Calculated elastic constant C44 and Poisson's ratio of crystals that contain mercury

The table below lists the elastic constant C44 and Poisson's ratio of 11 crystals that contain mercury, all calculated with Stillinger-Weber in LAMMPS 22 Jul 2025.

```
crystal      structure  C44 (GPa)  Poisson's ratio
ZnCd2HgTe4        P3m1      15.71           0.3211
Cd3Hg3Te5Se       P3m1      16.32           0.3192
ZnHg4Te4Se         I-4      19.00           0.3428
Hg2SeS          P6_3mc      19.20           0.3398
Zn3Hg2Te5        I-4m2      19.32           0.3376
Hg6SeS5           P3m1      20.90           0.3415
Hg5TeSe4         I-4m2      21.39           0.3424
Cd3Hg3TeS5        P3m1      25.02           0.3053
Hg5TeS4          I-4m2      25.74           0.3523
Hg4SeS3          P-43m      27.50           0.3409
Cd2HgSe2S        I-4m2      33.23           0.2756
```

Of all the crystals listed, Hg5TeS4 has the highest Poisson's ratio (0.3523) and Cd2HgSe2S the lowest (0.2756). Setting the elastic constant C44 against the Poisson's ratio, we find no consistent pattern in these crystals. Splitting the table, the mean Poisson's ratio is 0.3053 for the 4 crystals that contain cadmium and 0.3425 for the remaining ones. We cannot tell from such calculations whether every crystal here can be made, and some are known only on paper.